Table of volume per atom and density for crystals of space group P-3m1 that contain nitrogen

For 13 crystals of space group P-3m1 that contain nitrogen, volume per atom and density as calculated with PBE using SIESTA 5.4.2. Mean atomic mass comes from the formula alone.

```
crystal,volume per atom (Å³),density (g/cm³),mean atomic mass (u)
Hf2CN,12.292,12.9,95.7
Ti2CN,10.023,5.0,30.4
Hf2TaC2N,11.881,13.4,96.0
Ba2NF,22.990,5.6,76.9
Mg2PbN2,15.222,6.2,56.8
Ti5NbN6,9.859,5.8,34.7
Ti4V2CN,13.201,5.0,39.9
LaIn2N3,15.085,7.5,68.4
Zr2CN,12.693,6.8,52.1
Cr2WMoN4,9.203,9.9,55.0
HfTi2N3,10.393,8.4,52.7
YSc2N3,12.606,4.8,36.8
ZrHf5C2N4,12.207,12.1,88.6
```

Hf2TaC2N tops the table in density with 13.4 g/cm³, and YSc2N3 comes last with 4.8 g/cm³. On the whole, the higher the density, the higher the mean atomic mass.

For HfTi2N3 the density is higher than for Ba2NF (8.4 g/cm³, 5.6 g/cm³), but the mean atomic mass is lower (52.7 u, 76.9 u). Although its atoms are heavier, Ba2NF has the lower density of the two. Its volume per atom, 22.990 Å³ compared with 10.393 Å³ for HfTi2N3, more than offsets the extra mass. The same holds for Ti5NbN6 against Ti4V2CN, where the density is higher for Ti5NbN6 (5.8 g/cm³ against 5.0 g/cm³) while the mean atomic mass is lower (34.7 u against 39.9 u). Ti4V2CN has heavier atoms than Ti5NbN6 yet is less dense. The reason is the volume per atom, 13.201 Å³ against 9.859 Å³. With one element replaced down its group (Ti2CN 5.0 g/cm³, Zr2CN 6.8 g/cm³, Hf2CN 12.9 g/cm³), density goes up at each step.